The table lists the formation energy, band gap and effective hole mass of 12 crystals that contain yttrium, which I calculated with PBEsol in SIESTA.

| crystal | structure | formation energy (eV/atom) | band gap (eV) | hole mass (mₑ) |
|---|---|---|---|---|
| YAlInN3 | P3m1 | -1.056 | 1.5 | 0.65 |
| YPS4 | I-4 | -0.986 | 1.3 | 0.54 |
| Y2Sc2Ga3N7 | Imm2 | -1.323 | 0.9 | 0.44 |
| Y2AlGa3N6 | P1 | -1.226 | 2.4 | 1.21 |
| YAl2InN4 | I-4m2 | -1.120 | 1.1 | 0.35 |
| YAlN2 | P4/mmm | -1.385 | 0.4 | 0.20 |
| Y2Al3GaN6 | P1 | -1.532 | 2.2 | 1.24 |
| LuY2ScO6 | P-6m2 | -3.702 | 3.0 | 1.04 |
| Y2InN3 | Immm | -1.393 | 1.2 | 0.53 |
| YCuSO | P-6m2 | -1.643 | 1.4 | 1.40 |
| YAl4GaN6 | P3m1 | -1.398 | 2.5 | 0.85 |
| La4Y2O9 | R3 | -3.608 | 3.9 | 2.45 |

As a tendency, I see a larger band gap in the crystals whose effective hole mass is larger. One exception is YCuSO: its effective hole mass is larger than that of YAl4GaN6 (1.40 mₑ against 0.85 mₑ), yet its band gap is smaller (1.4 eV against 2.5 eV). The band gap ranges from 0.4 eV for YAlN2 to 3.9 eV for La4Y2O9.